This table covers 7 crystals that contain lithium. Their effective hole mass and band gap come from LDA calculations run in FLEUR MaX-R8.1. All calculations use structures previously relaxed with PBEsol. Of the quantities shown, the mean atomic mass is the one set by the formula alone.

\begin{tabular}{lrrrr}
\hline
crystal & structure & hole mass (mₑ) & mean atomic mass (u) & band gap (eV) \\
\hline
Li3P & P6\_3/mmc & 0.7 & 13 & 0.59 \\
Li4AsH & I4\_1/a & 1.0 & 17 & 0.89 \\
Li4Cl3F & Pm-3m & 1.5 & 19 & 5.56 \\
LiCl & rock salt & 1.3 & 21 & 6.22 \\
LiBr & rock salt & 1.0 & 43 & 4.86 \\
LiBeSb & P4/nmm & 0.2 & 46 & 0.68 \\
BaLiAs & P6\_3/mmc & 0.2 & 73 & 0.78 \\
\hline
\end{tabular}

Crystals with a larger effective hole mass mostly have a larger band gap as well. The tendency fails for Li3P and BaLiAs. Although Li3P has the larger effective hole mass, 0.7 mₑ against 0.2 mₑ, its band gap of 0.59 eV is smaller than the 0.78 eV of BaLiAs. LiCl has the largest band gap, 6.22 eV, while Li3P has the smallest, 0.59 eV.